This table holds calculated surface energy and electron affinity for 10 films with (001) faces. The method was r2SCAN, run in VASP 6.6.1.

```
crystal       crystal structure    film  surface energy (J/m²)  electron affinity (eV)
Ta2CoO6(001)           P4_2/mnm  18.0 Å                    2.4                     4.9
TiO2(001)                rutile   7.4 Å                    1.9                     4.0
CuP2(001)                P2_1/c  13.7 Å                    1.4                     5.3
CaTiO3(001)                Pnma   8.0 Å                    1.2                     3.7
RhSbS(001)                P2_13  12.0 Å                    1.1                     4.6
SnS2(001)                 Fd-3m  10.5 Å                    0.4                     5.0
BiPO4(001)                 Cmcm   7.2 Å                    0.4                     2.9
LiH(001)              rock salt  22.1 Å                    0.4                     1.4
KHgS(001)                  C2/m   7.1 Å                    0.2                     1.8
CsI(001)              rock salt  11.7 Å                    0.1                     1.1
```

The electron affinity ranges from 1.1 eV for CsI(001) to 5.3 eV for CuP2(001). On the whole, a crystal with a larger electron affinity also has a higher surface energy. This is a tendency, not a law. Compare SnS2(001) and TiO2(001). SnS2(001) has the larger electron affinity, 5.0 eV against 4.0 eV. But its surface energy, 0.4 J/m², is lower than the 1.9 J/m² of TiO2(001). The same happens with CuP2(001) and Ta2CoO6(001). Of the two, CuP2(001) has the larger electron affinity: 5.3 eV as against 4.9 eV. But the surface energy of CuP2(001) is lower than that of Ta2CoO6(001), at 1.4 J/m² as against 2.4 J/m².